## Formation energy, Fermi velocity and minimum optical phonon frequency across a set of crystals of space group Fmmm

Each row of the table is one of 11 crystals of space group Fmmm, and the columns give the formation energy, Fermi velocity and minimum optical phonon frequency. These values were obtained by calculation with PBEsol in VASP.

| crystal | formation energy (eV/atom) | mean Fermi velocity (×10⁵ m/s) | min. optical phonon at Γ (cm⁻¹) |
|---|---|---|---|
| TaW2 | −0.07 | 7.942 | 119.8 |
| Ta2Mo | −0.07 | 5.871 | 103.5 |
| Ta2W | −0.04 | 5.648 | 102.5 |
| Nb2W | −0.03 | 5.739 | 123.7 |
| Al2Mo | −0.03 | 6.256 | 61.1 |
| CoMo2 | 0.04 | 4.915 | 126.9 |
| Nb2Ag | 0.06 | 4.677 | 73.2 |
| ReW2 | 0.09 | 6.738 | 97.0 |
| Ta2Ag | 0.12 | 4.561 | 73.3 |
| Mn2Co | 0.14 | 2.115 | −119.2 |
| Re2W | 0.20 | 6.709 | −35.5 |

Scanning the minimum optical phonon frequency column, you will find the largest value for CoMo2, at 126.9 cm⁻¹, and the smallest for Mn2Co, at −119.2 cm⁻¹. In this table, formation energy and minimum optical phonon frequency tend to pull against each other, with a higher formation energy in most cases pairing with a lower minimum optical phonon frequency. Not every pair follows this rule. CoMo2 has a higher formation energy than Ta2Mo (0.04 eV/atom against −0.07 eV/atom), yet its minimum optical phonon frequency is higher: 126.9 cm⁻¹ against 103.5 cm⁻¹. ReW2 and Al2Mo break the trend as well: ReW2 has the higher formation energy (0.09 eV/atom against −0.03 eV/atom), yet its minimum optical phonon frequency of 97.0 cm⁻¹ is higher than the 61.1 cm⁻¹ of Al2Mo. Newcomers are often puzzled by negative phonon frequencies in tables like this one. By convention, a negative entry marks an imaginary frequency, and an imaginary frequency tells us the structure cannot be stable in this form.